### Crystals that contain vanadium and their calculated Sommerfeld coefficient and maximum lasting d-shell moment

The following table holds calculated values. It gives the Sommerfeld coefficient and maximum lasting d-shell moment for 18 crystals that contain vanadium. The calculations used PBEsol+DMFT in w2dynamics. The geometries come from an earlier relaxation with r2SCAN, a separate method. DMFT describes the paramagnet at 600 K.

| crystal | structure | Sommerfeld coefficient γ (mJ/(K²·mol of atoms)) | max. lasting moment of a d shell (μB) |
|---|---|---|---|
| TaV3B4 | Imm2 | 0.8 | 0.1 |
| Ta2V2Si4AsP3 | I4mm | 0.7 | 0.1 |
| TaVSi2AsP | P4mm | 0.8 | 0.1 |
| VMoC | P2/m | 1.5 | 0.1 |
| Ti2VSi4Ge2 | C222 | 0.9 | 0.1 |
| TaV3C4 | Pm-3m | 1.6 | 0.1 |
| VMoN2 | P-6m2 | 1.5 | 0.1 |
| VMoSi4 | C2/m | 1.0 | 0.2 |
| V4C3O | R-3m | 1.4 | 0.3 |
| VGa | P4/mmm | 2.3 | 0.3 |
| Ta2VRu2N5 | P-6m2 | 2.8 | 0.3 |
| V3W | Fm-3m | 4.1 | 0.4 |
| TiVC | P4/nmm | 2.6 | 0.4 |
| Nb2V | I4/mmm | 4.6 | 0.5 |
| ZrHf2VN4 | P3m1 | 1.9 | 0.6 |
| VSe | WC type | 3.9 | 0.6 |
| TiV3N4 | Pm-3m | 3.1 | 0.6 |
| TiVN2 | P-3m1 | 3.1 | 0.9 |

Among these crystals, the Sommerfeld coefficient is largest for Nb2V (4.6 mJ/(K²·mol of atoms)). It is smallest for Ta2V2Si4AsP3 (0.7 mJ/(K²·mol of atoms)). In most cases, the crystal with the larger Sommerfeld coefficient also has the larger maximum lasting d-shell moment. TaV3C4 and VMoSi4 form an exception. TaV3C4 has the larger Sommerfeld coefficient of the two, with 1.6 mJ/(K²·mol of atoms) against 1.0 mJ/(K²·mol of atoms). Its maximum lasting d-shell moment, however, is smaller, with 0.1 μB against 0.2 μB. Another counterexample involves V3W and ZrHf2VN4. Of the two, V3W has the larger Sommerfeld coefficient: 4.1 mJ/(K²·mol of atoms), while ZrHf2VN4 has 1.9 mJ/(K²·mol of atoms). Still, V3W has a maximum lasting d-shell moment of 0.4 μB, which is smaller than the 0.6 μB of ZrHf2VN4. The 4 crystals that contain silicon have a mean Sommerfeld coefficient of 0.8 mJ/(K²·mol of atoms). The remaining crystals have a mean of 2.5 mJ/(K²·mol of atoms). Not every crystal here has necessarily been made. The calculations cannot tell us which ones can be. Some exist only on paper.